Using HSE06@PBE in GPAW 26.7.0, we calculated the electron affinity, band gap and ionisation energy of 15 films with (10-10) faces, and the results are collected in the table below. The crystal structures had already been relaxed with PBEsol before these calculations were made.

| crystal | crystal structure | film | electron affinity (eV) | band gap (eV) | ionisation energy (eV) |
|---|---|---|---|---|---|
| GaF3(10-10) | R-3c | 5.7 Å | 5.61 | 6.009 | 11.62 |
| CdHgS2(10-10) | P6_3mc | 10.8 Å | 4.71 | 1.494 | 6.21 |
| LiGaS2(10-10) | P-3m1 | 12.2 Å | 4.52 | 2.331 | 6.85 |
| CdSe(10-10) | – | 11 Å, Se at the surface | 4.28 | 1.935 | 6.22 |
| AlGa3In2As6(10-10) | P31m | 6.1 Å | 4.16 | 1.368 | 5.53 |
| BP(10-10) | wurtzite | 11.0 Å | 4.11 | 1.272 | 5.38 |
| Cd3Te2Se(10-10) | – | 12 Å, Se at the surface | 4.06 | 1.865 | 5.93 |
| InP(10-10) | wurtzite | 14.4 Å | 3.92 | 1.599 | 5.52 |
| SiGe(10-10) | wurtzite | 10.2 Å, H-capped | 3.30 | 1.471 | 4.77 |
| ZnS(10-10) | wurtzite | 9.8 Å | 3.25 | 3.517 | 6.77 |
| Ba3ICl5(10-10) | – | 14 Å, I at the surface | 2.46 | 4.610 | 7.07 |
| BaNaBi(10-10) | P-62m | 7.4 Å | 2.42 | 0.701 | 3.13 |
| MgO(10-10) | P6_3/mmc | 18.1 Å | 1.83 | 4.696 | 6.53 |
| LuF3(10-10) | P-3m1 | 6.7 Å | 1.74 | 9.536 | 11.28 |
| Sr2MgH6(10-10) | – | 9 Å, H at the surface | 1.05 | 2.422 | 3.47 |

As a loose trend, the band gap is larger in those crystals whose ionisation energy is higher. The trend is not without exceptions. The ionisation energy of CdHgS2(10-10) is higher than that of Sr2MgH6(10-10), 6.21 eV compared with 3.47 eV, but the band gap of CdHgS2(10-10) is smaller: 1.494 eV against 2.422 eV. Of all the crystals here, GaF3(10-10) has the highest ionisation energy, at 11.62 eV, and BaNaBi(10-10) the lowest ionisation energy, at 3.13 eV.